For 9 crystals of space group C2/c, the density and mean nearest-neighbour distance were calculated with PET-OMat-S+D3(BJ) using UPET. The results are given in the table.

| crystal | density (g/cm³) | mean nearest-neighbour distance (Å) |
|---|---|---|
| CsGaS2 | 3.6 | 2.626 |
| SbS2 | 4.5 | 2.536 |
| Sc2InN3 | 5.8 | 2.228 |
| CI4 | 4.7 | 2.186 |
| Sc2GaN3 | 5.2 | 2.179 |
| CaPb2O5 | 7.1 | 2.121 |
| Li2TiO3 | 3.6 | 1.980 |
| Nb2O5 | 5.1 | 1.884 |
| CF4 | 2.1 | 1.344 |

The data give no indication of a systematic dependence of the density on the mean nearest-neighbour distance. With 7.1 g/cm³, the density of CaPb2O5 is the highest in the set. With 2.1 g/cm³, that of CF4 is the lowest.